Outward shift of the neighbours and maximum shift of a host atom for a set of point defects in crystals that contain nitrogen

Quantum ESPRESSO 7.5 was used to compute the outward shift of the neighbours and maximum shift of a host atom of 14 point defects in crystals that contain nitrogen with PBEsol. The table collects the results.

| crystal | crystal structure | defect | mean outward shift of neighbours (Å) | max. shift of a host atom (Å) |
|---|---|---|---|---|
| Ga2PN | P3m1 | Ga vacancy (next to 4 N), cell of 31 atoms | 0.215 | 0.245 |
| Sc4InN5 | R-3m | In-on-Sc antisite (site 2 of 2), cell of 30 atoms | 0.075 | 0.075 |
| Y2Sc3N5 | C2/m | Y-on-Sc antisite (site 1 of 2), cell of 30 atoms | 0.066 | 0.077 |
| Al5GaN6 | P3m1 | N vacancy (site 4 of 6), cell of 47 atoms | −0.042 | 0.084 |
| HfMoN2 | P-6m2 | Mo vacancy, cell of 35 atoms | 0.115 | 0.144 |
| TiMoN2 | P6_3/mmc | Mo vacancy, cell of 31 atoms | 0.049 | 0.167 |
| TaMoN2 | P-3m1 | Mo vacancy, cell of 35 atoms | 0.059 | 0.154 |
| WMoN2 | P6_3/mmc | Mo-on-W antisite, cell of 32 atoms | 0.006 | 0.009 |
| Ti4C3N | Pm-3m | C-on-N antisite, cell of 32 atoms | 0.001 | 0.005 |
| Ti2CN | Amm2 | C vacancy (site 2 of 3), cell of 23 atoms | 0.081 | 0.094 |
| YSc2GaN4 | Pmmm | Ga vacancy, cell of 31 atoms | 0.134 | 0.191 |
| Si3Ge3N8 | P-6 | Si-on-Ge antisite, cell of 28 atoms | −0.080 | 0.087 |
| AlGaInN3 | P3m1 | Ga vacancy (site 2 of 2), cell of 35 atoms | 0.240 | 0.338 |
| Zr2TiN3 | P2/m | Zr vacancy (site 3 of 3), cell of 23 atoms | 0.058 | 0.130 |

As a rule, the outward shift of the neighbours goes up with the maximum shift of a host atom. It is a tendency, not a law. The Mo vacancy in TiMoN2 and the In-on-Sc antisite in Sc4InN5 go against the trend. The maximum shift of a host atom is 0.167 Å for the Mo vacancy in TiMoN2 and 0.075 Å for the In-on-Sc antisite in Sc4InN5. But the outward shift of the neighbours is 0.049 Å for the Mo vacancy in TiMoN2 and 0.075 Å for the In-on-Sc antisite in Sc4InN5, so it is smaller for the Mo vacancy in TiMoN2. The 4 crystals that contain gallium have a mean maximum shift of a host atom of 0.214 Å. The others average 0.094 Å. At the top for maximum shift of a host atom stands the Ga vacancy in AlGaInN3, with 0.338 Å. At the bottom stands the C-on-N antisite in Ti4C3N, with 0.005 Å.